### A computational survey of maximum lasting d-shell moment and quasiparticle mass enhancement in crystals that contain gold

We report the maximum lasting d-shell moment and quasiparticle mass enhancement of 6 crystals that contain gold, calculated at the PBEsol+DMFT level with w2dynamics 1.1.5 on the bands of Quantum ESPRESSO 7.5. The geometries used here were obtained from earlier relaxations with r2SCAN. The calculations assume a paramagnet at 600 K.

<table>
<tr><th>crystal</th><th>structure</th><th>max. lasting moment of a d shell (μB)</th><th>mass enhancement</th></tr>
<tr><td>NiAuSn2</td><td>P-3m1</td><td>0.06</td><td>1.13</td></tr>
<tr><td>NiAuSn</td><td>I4/mmm</td><td>0.12</td><td>1.37</td></tr>
<tr><td>AuPd3</td><td>Cmmm</td><td>0.12</td><td>1.21</td></tr>
<tr><td>Au3Rh</td><td>Cu3Au type</td><td>0.24</td><td>1.27</td></tr>
<tr><td>TiAu4</td><td>I4/m</td><td>0.36</td><td>1.30</td></tr>
<tr><td>NiAu</td><td>CsCl type</td><td>0.39</td><td>2.68</td></tr>
</table>

On the whole, the data show a positive tendency, with a larger quasiparticle mass enhancement mostly found alongside a larger maximum lasting d-shell moment. One exception is Au3Rh relative to NiAuSn. The maximum lasting d-shell moment is 0.24 μB for Au3Rh and 0.12 μB for NiAuSn, but the quasiparticle mass enhancement of Au3Rh, 1.27, is smaller than the 1.37 of NiAuSn. NiAu shows the largest maximum lasting d-shell moment of the set (0.39 μB). At the other end lies NiAuSn2, with 0.06 μB.